Crystals of space group C2/m: mean nearest-neighbour distance and density

Calculations with MACE-MPA-0 in MACE 0.3.16 supplied the mean nearest-neighbour distance and density for the 11 crystals of space group C2/m listed here. The mean atomic mass is included for reference. It depends only on the formula and not on any calculation.

```
crystal     mean atomic mass (u)  mean nearest-neighbour distance (Å)  density (g/cm³)
Al5Cu3Ru2                     53                                2.514             6.58
Sb4PClO4                      62                                2.271             5.40
Ba3IrO6                       70                                2.176             6.63
WMo5N6                        62                                2.168            10.41
In2Ag3BiO6                    72                                2.155             7.19
Hf2V2CN3                      64                                2.107            10.05
ScIn2BN4                      43                                2.059             6.31
LiInO                         46                                2.001             4.45
ZrTiZn2O6                     37                                1.964             4.68
ScInCu2O4                     44                                1.929             5.30
TiSi3O8                       22                                1.798             4.17
```

Among these crystals, Al5Cu3Ru2 has the largest mean nearest-neighbour distance, at 2.514 Å, and TiSi3O8 the smallest, at 1.798 Å. There is a general tendency for the mean nearest-neighbour distance to be larger where the mean atomic mass is higher. The trend fails for In2Ag3BiO6 against Al5Cu3Ru2: In2Ag3BiO6 leads in mean atomic mass (72 u against 53 u), but its mean nearest-neighbour distance is smaller (2.155 Å against 2.514 Å).

These calculations do not reveal whether each crystal can be made in practice. Some of the structures considered here are purely hypothetical.